### Calculated lattice parameter c, elastic constant C11 and longitudinal speed of sound of crystals of space group P3m1

All entries in the table come from revPBE+D3(BJ) calculations in CP2K and give the lattice parameter c, elastic constant C11 and longitudinal speed of sound of 6 crystals of space group P3m1.

```
crystal      c (Å)  C11 (GPa)  longitudinal speed of sound (km/s)
Zn2Hg2SeS3  13.460       79.9                               3.646
AlIn2Sb3    11.049       82.6                               3.839
AlIn2As3    10.284      108.2                               4.474
Si3Ge2PbC2  12.103      135.3                               5.176
Si3Ge2SnC2  11.992      157.8                               6.087
Al3As2P      9.610      151.4                               6.466
```

Across the table, a higher elastic constant C11 and a higher longitudinal speed of sound generally occur together. Compared with Al3As2P, Si3Ge2SnC2 has a higher elastic constant C11 (157.8 GPa versus 151.4 GPa) and yet a lower longitudinal speed of sound (6.087 km/s versus 6.466 km/s).